The table below lists mean nearest-neighbour distance and bulk modulus for 16 crystals of space group Pmmm. All values were calculated at the PET-MAD-S 1.6 level with UPET 0.3.1.

| crystal | mean nearest-neighbour distance (Å) | bulk modulus (GPa) |
|---|---|---|
| HfWO4 | 2.0203 | 248.10 |
| TiTaSi2 | 2.5803 | 147.41 |
| HfTaSi2 | 2.6308 | 139.06 |
| Ca3La3Sn2 | 3.5106 | 37.50 |
| TiNbSi2 | 2.5902 | 139.75 |
| ScInN2 | 2.2595 | 199.18 |
| ZrNb3C4 | 2.2501 | 269.77 |
| CdSiB4 | 2.0159 | 147.15 |
| TaW2Mo | 2.7622 | 203.11 |
| CsKCa2P2 | 3.0938 | 27.00 |
| HfZnCdPd | 2.8192 | 115.89 |
| TiVSi2 | 2.5576 | 147.74 |
| Pb4SeS3 | 2.9973 | 53.97 |
| HfTiW2O8 | 1.9821 | 244.85 |
| ZrTaSi2 | 2.6537 | 127.76 |
| Cd2Sn2Te3S | 2.9632 | 48.59 |

Crystals with a higher bulk modulus tend to have a smaller mean nearest-neighbour distance, though not in every case. TaW2Mo and CdSiB4 do not follow this tendency. TaW2Mo has the higher bulk modulus (203.11 GPa against 147.15 GPa), but its mean nearest-neighbour distance (2.7622 Å) is larger than that of CdSiB4 (2.0159 Å). No monotonic change of the bulk modulus is found in the series TiTaSi2 147.41 GPa, ZrTaSi2 127.76 GPa, HfTaSi2 139.06 GPa. ZrNb3C4 has the highest bulk modulus in this set (269.77 GPa). The lowest value is that of CsKCa2P2 (27.00 GPa). The results say nothing about whether every crystal listed can be produced. Some of them exist only on paper.